# Crystals of space group P2/m: band gap and maximum atomic spin moment

Listed here are 7 crystals of space group P2/m together with their band gap and maximum atomic spin moment, each value having been calculated at the HSE06 level in VASP 6.6.1. All calculations start from geometries that had been relaxed with r2SCAN.

| crystal | band gap (eV) | max. spin moment of an atom (μB) |
|---|---|---|
| VCuCl2F | 2.94 | 2.6 |
| TiCu3O4 | 1.90 | 0.7 |
| Al7Co5Pt2 | 0.00 | 1.3 |
| MnGaTe2I | 0.41 | 4.5 |
| CoCuPd2O4 | 0.00 | 1.0 |
| Al7Co3Ni2Pt2 | 0.00 | 1.5 |
| MnGaSe2I | 1.22 | 4.5 |

Knowing the band gap of a crystal in the table gives little indication of its maximum atomic spin moment. Those 3 crystals in the table that contain cobalt average 0.00 eV in band gap, while the others average 1.62 eV.